### A table of effective electron mass and minimum direct gap for crystals of three elements

For 8 crystals of three elements, the effective electron mass and minimum direct gap were calculated with LDA using FLEUR, and the results are given below. The calculations used crystal structures that had been relaxed beforehand with r2SCAN+rVV10.

\begin{tabular}{lrr}
\hline
crystal & electron mass (mₑ) & minimum direct gap (eV) \\
\hline
Sc4GeTe7 (P-3m1) & 0.6 & 1.029 \\
CdPbO2 (P4/nmm) & 0.5 & 1.583 \\
Ge2Sb2S5 (P-3m1) & 0.2 & 0.405 \\
Ge2OF2 (C2/m) & 1.4 & 3.222 \\
As2Te2Se (R-3m) & 0.1 & 0.433 \\
Ge2Bi2Se5 (P-3m1) & 0.1 & 0.335 \\
MgSnS2 (P4/nmm) & 0.6 & 0.973 \\
CdSnO2 (P4/nmm) & 0.5 & 1.229 \\
\hline
\end{tabular}

The minimum direct gap ranges from 0.335 eV for Ge2Bi2Se5 to 3.222 eV for Ge2OF2. Crystals with a larger minimum direct gap mostly have a larger effective electron mass as well. CdPbO2 and Sc4GeTe7 break the pattern. The minimum direct gap is 1.583 eV for CdPbO2 and 1.029 eV for Sc4GeTe7, yet the effective electron mass of CdPbO2, 0.5 mₑ, is smaller than the 0.6 mₑ of Sc4GeTe7.